For 13 films that contain nitrogen, we calculated the ionisation energy and minimum direct gap with PBE0@PBE, running GPAW. Here is what came out. Before these calculations, we relaxed all structures with PBE.

| crystal | crystal structure | film | ionisation energy (eV) | minimum direct gap (eV) |
|---|---|---|---|---|
| Al2GaInN4(010) | Cm | 4.9 Å | 6.52 | 2.827 |
| Ta3N5(001) | Cmcm | 5.2 Å | 6.22 | 2.591 |
| AlGaInN3(11-20) | P3m1 | 9.9 Å | 6.50 | 2.607 |
| YAl2InN4(11-20) | P3m1 | 8.5 Å | 5.54 | 3.047 |
| Si3N4(0001) | P6_3/m | 7.3 Å | 7.06 | 4.015 |
| Si2N2O(010) | Cmc2_1 | 11.1 Å | 7.91 | 5.405 |
| Li2HfN2(10-11) | P-3m1 | 7.5 Å | 4.47 | 2.882 |
| Li2SnN2(10-11) | P-3m1 | 5.1 Å | 4.80 | 2.745 |
| AlGaIn2N4(11-20) | P3m1 | 5.1 Å | 6.39 | 2.298 |
| BN(110) | zinc blende | 9.0 Å | 7.96 | 4.941 |
| GaN(110) | zinc blende | 11.3 Å | 6.97 | 3.292 |
| AlNO4(100) | I-4 | 9.2 Å | 9.18 | 5.664 |
| SiGeN2O(100) | P2_1 | 19.3 Å | 8.14 | 5.283 |

As a rough rule here, the higher the ionisation energy, the larger the minimum direct gap. Compare AlGaIn2N4(11-20) with Li2HfN2(10-11). The ionisation energy is higher for AlGaIn2N4(11-20) (6.39 eV against 4.47 eV), but the minimum direct gap of AlGaIn2N4(11-20) is smaller (2.298 eV against 2.882 eV). At the top end of the ionisation energy column is AlNO4(100) (9.18 eV), and at the bottom end is Li2HfN2(10-11) (4.47 eV).